### Computed change in volume per atom and distance to the site's neighbours for point defects in crystals that contain oxygen

The following table contains calculated change in volume per atom and distance to the site's neighbours for 11 point defects in crystals that contain oxygen. The calculations were done with PBE in VASP.

\begin{tabular}{lrrrr}
\hline
crystal & crystal structure & defect & change in volume (\%) & mean distance to neighbours (Å) \\
\hline
Al2O3 & C2/m & Si-doped, cell of 30 atoms & 1.6 & 1.6878 \\
ZnO & wurtzite & 25\% Al & 3.9 & 1.8560 \\
Mn3BiO8 & R-3m & C-doped, cell of 24 atoms & 0.0 & 1.8771 \\
TiO2 & P4\_2/mnm & Nb-doped, cell of 24 atoms & 1.8 & 1.9970 \\
HfGeSn2O8 & Imm2 & 16.7\% Bi & 2.1 & 2.2157 \\
Ag2O & Pn-3m & F-doped, cell of 24 atoms & 3.3 & 2.2592 \\
BaReO3 & cubic perovskite & 14.3\% Bi & 4.8 & 2.2600 \\
ZrO2 & Pca2\_1 & 12.5\% F & 1.5 & 2.2902 \\
TiFeO3 & R3c & Pb-doped, cell of 40 atoms & 4.7 & 2.4182 \\
HfTiPb2O6 & Pmm2 & 8.33\% Cl & 10.6 & 2.7169 \\
Ba2ZrHfO6 & P4/mmm & 16.7\% Cl & 27.6 & 3.0258 \\
\hline
\end{tabular}

The change in volume per atom ranges from 0.0 % for C-doped Mn3BiO8 to 27.6 % for Ba2ZrHfO6 with 16.7% Cl. Looking at the changes in volume per atom and distances to the site's neighbours together, a larger change in volume per atom is mostly accompanied by a larger distance to the site's neighbours. The tendency does not hold for ZnO with 25% Al and ZrO2 with 12.5% F. The change in volume per atom of ZnO with 25% Al is larger (3.9 %, against 1.5 % for ZrO2 with 12.5% F). Its distance to the site's neighbours is smaller (1.8560 Å, against 2.2902 Å). Separating the 3 crystals that contain hafnium from the rest gives mean changes in volume per atom of 13.4 % and 2.7 %, respectively.